# Table of volume per atom, lattice parameter c, Fermi velocity and density of states near the Fermi level for crystals of space group Pmm2

I calculated the volume per atom, lattice parameter c, Fermi velocity and density of states near the Fermi level of 8 crystals of space group Pmm2 with optB88-vdW, using VASP 6.6.1, and the values are collected in the table below.

| crystal | volume per atom (Å³) | c (Å) | mean Fermi velocity (×10⁵ m/s) | DOS within 0.2 eV of the Fermi level (states/eV per atom) |
|---|---|---|---|---|
| VWC2 | 9.991 | 4.985 | 2.9 | 0.8 |
| NbMoN2 | 10.670 | 5.072 | 4.3 | 0.4 |
| AlBPN | 11.335 | 4.848 | 7.9 | 0.2 |
| NiIrSi2 | 12.991 | 4.983 | 5.3 | 0.3 |
| NiPdSi2 | 13.327 | 4.943 | 6.2 | 0.3 |
| AlAsPN | 16.122 | 4.546 | 5.7 | 0.2 |
| Si2SnC | 17.868 | 5.549 | 8.1 | 0.3 |
| LuYZrTa | 24.186 | 5.805 | 2.5 | 1.0 |

I see a general trend: a higher density of states near the Fermi level usually comes with a lower Fermi velocity. I'd point out Si2SnC and AlAsPN as a counterexample. Si2SnC has a density of states near the Fermi level of 0.3 states/eV per atom and AlAsPN one of 0.2 states/eV per atom, while their Fermi velocities are 8.1 ×10⁵ m/s and 5.7 ×10⁵ m/s, so the Fermi velocity of Si2SnC is higher. Split by whether they contain silicon, the crystals give mean Fermi velocities of 6.5 ×10⁵ m/s (those 3) and 4.7 ×10⁵ m/s (the rest).